### Ionisation energy, electron affinity and band gap of films that contain scandium

For 13 films that contain scandium, the ionisation energy, electron affinity and band gap were calculated with PBE. The calculations were done in SIESTA. The table shows the results. These calculations start from structures that had already been relaxed with PBEsol.

```
crystal,crystal structure,film,ionisation energy (eV),electron affinity (eV),band gap (eV)
Sc2GaN3(10-10),P-3m1,10.8 Å,4.065,3.0,1.06
Y2Sc2InN5(110),I4mm,4.7 Å,2.910,2.2,0.67
CuScO2(11-20),P6_3/mmc,6.4 Å,4.209,1.8,2.41
ScInN2(110),P4/mmm,4.5 Å,3.642,3.5,0.15
Sc2InN3(010),Immm,6.8 Å,3.819,2.7,1.16
ScAlN2(001),I4_1/amd,8.3 Å,3.666,2.4,1.29
YSc2In2N5(010),Immm,9.3 Å,3.632,2.2,1.42
ScGa2InO6(10-10),P-3m1,8.6 Å,6.262,4.4,1.88
ScGaN2(11-20),P3m1,5.0 Å,4.140,2.5,1.60
NaScZn4N4(100),P2/m,17.3 Å,3.377,2.3,1.07
Sc3AlInN5(110),I4mm,4.5 Å,3.574,2.8,0.74
ScAl2InN4(110),Imma,10.8 Å,4.215,2.7,1.55
Sc2AlN3(100),Cmc2_1,10.6 Å,2.325,1.2,1.11
```

Crystals with a higher ionisation energy tend to have a larger band gap as well. This is a general trend and not a strict rule. Comparing ScInN2(110) and Sc2AlN3(100) shows an exception. The ionisation energy is higher for ScInN2(110) (3.642 eV) than for Sc2AlN3(100) (2.325 eV). The band gap, however, is smaller for ScInN2(110) (0.15 eV) than for Sc2AlN3(100) (1.11 eV). CuScO2(11-20) has a band gap of 2.41 eV. This is the largest band gap in the table. ScInN2(110) has the smallest band gap, at 0.15 eV. The ionisation energy of ScInN2(110) (3.642 eV) is almost equal to that of ScAlN2(001) (3.666 eV). Yet the band gap differs clearly, with 0.15 eV for ScInN2(110) and 1.29 eV for ScAlN2(001).